## Screening antimony-doped crystals that contain oxygen by distance to the site's neighbours, change in volume per atom and gap between filled and empty levels

Here we give the distance to the site's neighbours, change in volume per atom and gap between filled and empty levels for 8 antimony-doped crystals that contain oxygen. These are calculated values, obtained with r2SCAN in the unnamed code.

| crystal | crystal structure | defect | mean distance to neighbours (Å) | change in volume (%) | gap between filled and empty levels (eV) |
|---|---|---|---|---|---|
| SnSiO4 | C222_1 | Sb-doped, cell of 24 atoms | 1.9745 | 1.67 | 1.0 |
| Nb2O5 | C2/c | Sb-doped, cell of 42 atoms | 1.9877 | -0.36 | 3.1 |
| Bi2O3 | P31c | Sb-doped, cell of 40 atoms | 1.9947 | -0.31 | 2.1 |
| Zn2GeSnO6 | R3 | Sb-doped, cell of 40 atoms | 2.0033 | 3.42 | 0.0 |
| MgZnSi2O6 | R3 | Sb-doped, cell of 40 atoms | 2.0716 | 4.57 | 0.5 |
| Bi2SeO2 | I4/mmm | Sb-doped, cell of 45 atoms | 2.1101 | 0.41 | 1.0 |
| MgZnO2 | C2/m | Sb-doped, cell of 24 atoms | 2.3089 | 7.97 | 0.0 |
| MgHfIn2O6 | P-3m1 | Sb-doped, cell of 40 atoms | 2.3409 | 2.12 | 0.0 |

In this set, a larger change in volume per atom generally comes with a smaller gap between filled and empty levels, although the relation is not strict. Compare Sb-doped MgZnSi2O6 and Sb-doped MgHfIn2O6. The change in volume per atom of Sb-doped MgZnSi2O6 (4.57 %) is larger than that of Sb-doped MgHfIn2O6 (2.12 %), but the gap between filled and empty levels of Sb-doped MgZnSi2O6 (0.5 eV) is larger than that of Sb-doped MgHfIn2O6 (0.0 eV). Mean gap between filled and empty levels: 0.2 eV for the 3 crystals that contain zinc, 1.4 eV for all others.